Density of states near the Fermi level and mean nearest-neighbour distance of single layers: calculated values

Below are calculated values of density of states near the Fermi level and mean nearest-neighbour distance for 19 single layers. All calculations used PBE in CP2K.

| crystal | DOS within 0.2 eV of the Fermi level (states/eV per atom) | mean nearest-neighbour distance (Å) |
|---|---|---|
| NbW2SeS5 | 0.38 | 2.44 |
| GeSnTeSeS2 | 0.27 | 2.59 |
| TaMo2SeS5 | 0.33 | 2.44 |
| Ta2SiS2 | 0.33 | 2.51 |
| ReMoSeS3 | 0.55 | 2.42 |
| WTeSe6 | 0.61 | 2.50 |
| HfSn2Te4SeS | 0.28 | 2.77 |
| Ta2Nb2Se7O | 0.45 | 2.43 |
| ZrWSeS3 | 0.53 | 2.48 |
| CuPt3Se4 | 0.57 | 2.47 |
| PtTeS | 1.21 | 2.55 |
| Sc4NCl4O | 0.27 | 2.38 |
| VS2 | 0.50 | 2.37 |
| ReTe2 | 0.73 | 2.72 |
| WSnSe2S2 | 0.26 | 2.50 |
| WSeO6 | 0.25 | 1.77 |
| TiSeS | 0.23 | 2.49 |
| MoSO6 | 0.24 | 1.73 |
| Sc4SiCl4O | 0.31 | 2.50 |

The density of states near the Fermi level ranges from 0.23 states/eV per atom for TiSeS to 1.21 states/eV per atom for PtTeS. The data give no clear link between the mean nearest-neighbour distance and the density of states near the Fermi level. With a mean nearest-neighbour distance of 2.59 Å for GeSnTeSeS2 and 2.55 Å for PtTeS, the two are almost equal in mean nearest-neighbour distance. Their density of states near the Fermi level, at 0.27 states/eV per atom and 1.21 states/eV per atom, is not. Averaged over the 5 crystals that contain tellurium, the density of states near the Fermi level is 0.62 states/eV per atom. Over the remaining crystals it is 0.37 states/eV per atom.